### Gap between filled and empty levels, distance to the site's neighbours and maximum atomic spin moment in a set of niobium-doped crystals

Using the unnamed code at the r2SCAN level, I obtained the gap between filled and empty levels, distance to the site's neighbours and maximum atomic spin moment for 9 niobium-doped crystals, as tabulated below.

| crystal | crystal structure | defect | gap between filled and empty levels (eV) | mean distance to neighbours (Å) | max. spin moment of an atom (μB) |
|---|---|---|---|---|---|
| GeO2 | rutile | Nb-doped, cell of 24 atoms | 0.145 | 2.0081 | 0.531 |
| Hf3SiO8 | Immm | Nb-doped, cell of 48 atoms | 0.457 | 2.0602 | 0.459 |
| PbTe | rock salt | Nb-doped, cell of 32 atoms | 0.210 | 3.0465 | 2.380 |
| ZnGeAs2 | I-42d | Nb-doped, cell of 40 atoms | 0.597 | 2.5024 | 0.650 |
| ZnS | wurtzite | Nb-doped, cell of 36 atoms | 0.000 | 2.4689 | 1.692 |
| CuInS2 | I-42d | Nb-doped, cell of 32 atoms | 0.000 | 2.4252 | 1.221 |
| HfSiC2 | Cm | Nb-doped, −1.5% biaxial strain in the (11-20) plane, cell of 32 atoms | 0.000 | 2.0476 | 0.095 |
| GeTe | R3m | Nb-doped, cell of 54 atoms | 0.517 | 2.9543 | 2.069 |
| SiGeSn2O8 | Cmm2 | Nb-doped, cell of 48 atoms | 0.541 | 2.0385 | 0.451 |

Nb-doped Hf3SiO8 and Nb-doped HfSiC2 have nearly the same distance to the site's neighbours (2.0602 Å and 2.0476 Å) but clearly different gaps between filled and empty levels (0.457 eV and 0.000 eV). In these data, knowing the distance to the site's neighbours of a crystal says little about its gap between filled and empty levels. I find a mean gap between filled and empty levels of 0.450 eV for the 4 crystals that contain germanium, and of 0.133 eV for all others.